### Values of defect formation energy and maximum gap near the Fermi level across point defects in crystals that contain phosphorus

We ran PBEsol calculations in Quantum ESPRESSO on 18 point defects in crystals that contain phosphorus and collected their defect formation energy and maximum gap near the Fermi level in the table below.

```
crystal     crystal structure                                                                      defect  defect formation energy (eV)  max. gap near the Fermi level (eV)
Ga4SbAs2P                Pmm2                           Sb-on-As antisite (site 2 of 2), cell of 32 atoms                          0.52                                0.27
Al6GaP7                   R3m                            Al-on-P antisite (site 7 of 7), cell of 42 atoms                          4.31                                0.32
Ga3SbAsP                 Imm2                                          P-on-Sb antisite, cell of 30 atoms                         −0.69                                0.34
Al2GaIn2P5                 Cm                                  In vacancy (site 2 of 2), cell of 29 atoms                          4.28                                0.37
Al2GaInP4                  Pm                                          P-on-Ga antisite, cell of 32 atoms                          2.39                                0.48
AsP                         –                     As-on-P antisite (site 3 of 3), sheet, cell of 36 atoms                         −0.19                                0.49
TiCdAsP                   R3m  As-on-P antisite, +1% biaxial strain in the (0001) plane, cell of 32 atoms                          0.18                                0.53
Al2GaBP3N                Amm2                                                Ga vacancy, cell of 31 atoms                          3.06                                0.79
AlGa4As4P                 R3m                            P-on-As antisite (site 4 of 4), cell of 30 atoms                         −0.17                                0.81
Ga2InP3                Cmc2_1                                                In vacancy, cell of 23 atoms                          3.81                                0.92
AlGa2As2P                  Pm                  As-on-P antisite (next to 3 Al and 1 Ga), cell of 24 atoms                          0.27                                0.98
Al2AsP                    R3m                   P-on-Al antisite (next to 3 As and 1 P), cell of 28 atoms                          2.68                                1.04
AlInP2                 Pmc2_1                                                Al vacancy, cell of 31 atoms                          4.94                                1.17
Ga3AsP2                 P-4m2                                          P-on-As antisite, cell of 24 atoms                         −0.21                                1.32
NaLiAsPN4                 I-4                                          P-on-Li antisite, cell of 32 atoms                          5.15                                1.48
MnP2O6                  P-31m                                                 O vacancy, cell of 26 atoms                          5.22                                1.67
LiZnPS4                   I-4                                          Zn-on-P antisite, cell of 35 atoms                          3.63                                2.26
Ba2SrP2O8                R-3m                                         Sr-on-Ba antisite, cell of 26 atoms                         −0.01                                5.46
```

The defect formation energy ranges from −0.69 eV for the P-on-Sb antisite in Ga3SbAsP up to 5.22 eV for the O vacancy in MnP2O6. We see no clear connection between the maximum gap near the Fermi level and the defect formation energy in these crystals.